Distance to the site's neighbours and change in volume per atom across point defects in crystals that contain gallium

Here are 13 point defects in crystals that contain gallium, each with its distance to the site's neighbours and change in volume per atom as calculated with PET-OMat-S in UPET 0.3.1.

```
crystal      crystal structure                                                                 defect  mean distance to neighbours (Å)  change in volume (%)
GaCuTe2                  I-42d                        12.5% Sn, +2% biaxial strain in the (001) plane                            2.893                   1.5
GaIn2P3                   P3m1                                             Pb-doped, cell of 36 atoms                            2.720                   2.2
Ga3Sb2P                   P3m1                                                               16.7% Hg                            2.609                   3.0
Y6ScGaN8                  C2/m                                                                6.25% O                            2.472                   0.8
Al3Ga3SbAs5               P3m1                                             Si-doped, cell of 36 atoms                            2.423                  -0.3
Ga4In3P7                    Cm                                             Al-doped, cell of 28 atoms                            2.394                  -1.7
GaP                   wurtzite  Zn-doped, +0.75% biaxial strain in the (0001) plane, cell of 36 atoms                            2.385                   0.0
AlGaIn2N4                  I-4                                             Cd-doped, cell of 32 atoms                            2.228                   2.4
GaInAsP                    R3m                                              C-doped, cell of 28 atoms                            2.170                  -3.3
Ga2CoO4                 spinel                                             Sb-doped, cell of 28 atoms                            2.156                   4.2
Al2GaInN4                   Pm                                             Mg-doped, cell of 32 atoms                            2.110                   1.6
Ga3AlN4                     Pm                                                               8.33% Sn                            2.073                   1.9
Sc2GaInN4                 R-3m                                             Si-doped, cell of 32 atoms                            2.052                  -1.3
```

Knowing the distance to the site's neighbours of a crystal in this table says little about its change in volume per atom. Ga3AlN4 with 8.33% Sn and Si-doped Sc2GaInN4 have nearly the same distance to the site's neighbours (2.073 Å and 2.052 Å) but clearly different change in volume per atom (1.9 % and -1.3 %).